**A table of crystals of three elements with their minimum direct gaps**

The table covers 10 crystals of three elements. Its columns give the minimum direct gaps, computed with OFR2 in VASP. Before these calculations, each crystal structure had been relaxed with HSE06. The mean atomic mass is not a calculated result. It follows directly from the formula.

```
crystal,structure,minimum direct gap (eV),mean atomic mass (u)
YTaO4,C2/c,4.33,55.64
NbAlO4,C2/m,3.96,30.65
Ca2Ge3O8,C2/m,3.64,32.77
LuVO4,I4_1/amd,3.10,48.32
Ta2ZnO6,P4_2/mnm,2.99,58.14
CsIBr2,R-3m,2.34,104.90
SrSnO3,Pnma,2.19,50.87
KTlO,C2/m,1.72,86.49
Bi2SeO2,I4/mmm,1.50,105.79
Bi2SO2,Pnnm,1.33,96.40
```

- The minimum direct gap ranges from 1.33 eV for Bi2SO2 to 4.33 eV for YTaO4.
- Compare the mean atomic mass with the minimum direct gap. In most cases the crystal whose mean atomic mass is higher has the smaller minimum direct gap.
- YTaO4 and Ca2Ge3O8 break the pattern. With 55.64 u against 32.77 u, YTaO4 has the higher mean atomic mass. Its minimum direct gap of 4.33 eV is larger than the 3.64 eV of Ca2Ge3O8.